# Crystals that contain caesium: elastic constant C12, longitudinal speed of sound, band gap and elastic constant C44

This file holds elastic constant C12, longitudinal speed of sound, band gap and elastic constant C44 for 7 crystals that contain caesium. The values come from PBE calculations run in VASP.

\begin{tabular}{lrrrrr}
\hline
crystal & structure & C12 (GPa) & longitudinal speed of sound (km/s) & band gap (eV) & C44 (GPa) \\
\hline
CsHg2 & cubic Laves & 7.81 & 1.374 & 0.000 & 2.95 \\
CsKSnCl6 & F-43m & 7.58 & 2.310 & 2.550 & 4.31 \\
Cs2TaCl6 & Fm-3m & 6.51 & 1.997 & 0.000 & 5.13 \\
CsRbHfCl6 & F-43m & 6.59 & 2.114 & 4.208 & 5.26 \\
Cs2AgAsCl6 & Fm-3m & 20.35 & 3.184 & 1.291 & 10.54 \\
CsTlF3 & cubic perovskite & 26.77 & 3.243 & 0.000 & 12.27 \\
CsLi6BiO6 & R-3m & 54.07 & 5.458 & 1.483 & 47.71 \\
\hline
\end{tabular}

In this table, the longitudinal speed of sound says little about the band gap. 4 crystals in the table contain chlorine. Their mean band gap is 2.012 eV, against 0.494 eV for the rest.

Some of these crystals exist only on paper. The calculations do not show which ones can be made.